**Crystals of space group Pc: maximum atomic spin moments**

The table lists the maximum atomic spin moments of 12 crystals of space group Pc, calculated with r2SCAN in VASP 6.6.1. All calculations start from structures relaxed with PBE+U. The column for mean atomic mass is taken from the formula of each crystal rather than calculated.

```
crystal	max. spin moment of an atom (μB)	mean atomic mass (u)
Mg3CrB2O8	2.1	19.61
Li3Fe2Si2O8	4.0	21.11
Na6TiCrO7	1.8	23.32
Mn2AsPO8	3.8	28.65
K6TiCrO7	1.8	29.76
Na2NiGeO4	1.7	30.16
LiFeAgF4	3.7	35.24
Na2CoSnO4	2.6	35.95
CrRuO4	2.7	36.18
Rb6TiCrO7	1.8	48.31
Cs6TiCrO7	1.8	67.29
CoAu2GeO4	2.6	73.69
```

No clear trend connects the mean atomic mass with the maximum atomic spin moment here. Averaged over the 4 crystals that contain titanium, the maximum atomic spin moment is 1.8 μB. For the rest it is 2.9 μB. Of all entries, Li3Fe2Si2O8 reaches the largest maximum atomic spin moment with 4.0 μB, while Na2NiGeO4 stays at 1.7 μB, the smallest value listed.

A calculated structure is not proof that a crystal can be made. Several of the crystals here are known only from calculations.